For 7 films that contain sulfur, we calculated the electron affinity, band gap, ionisation energy and surface energy with PBEsol in GPAW 26.7.0, and the results are collected in the table below.

| crystal | crystal structure | film | electron affinity (eV) | band gap (eV) | ionisation energy (eV) | surface energy (J/m²) |
|---|---|---|---|---|---|---|
| RuS2(110) | Pa-3 | 3.9 Å | 4.71 | 0.1 | 4.857 | 1.939 |
| KCuS2(100) | Cmcm | 13.5 Å | 4.41 | 0.3 | 4.713 | 0.208 |
| Ga2CS(11-20) | R3m | 5.3 Å | 4.57 | 0.4 | 4.925 | 1.236 |
| CdHgS2(10-10) | P6_3mc | 7.2 Å | 4.93 | 0.8 | 5.745 | 0.436 |
| ZnCd2Te2S(11-20) | P3m1 | 6.5 Å | 3.83 | 1.6 | 5.403 | 0.319 |
| LiGaS2(11-20) | P3m1 | 3.8 Å | 3.41 | 3.2 | 6.570 | 0.288 |
| SrSO3(010) | P2_1/m | 10.5 Å | 1.99 | 3.9 | 5.847 | 0.575 |

Across the table, band gap and ionisation energy broadly rise together. For KCuS2(100) and RuS2(110), the trend does not hold: the band gap is 0.3 eV for KCuS2(100) and 0.1 eV for RuS2(110), whereas the ionisation energy is 4.713 eV and 4.857 eV, respectively, so the ionisation energy of KCuS2(100) is lower.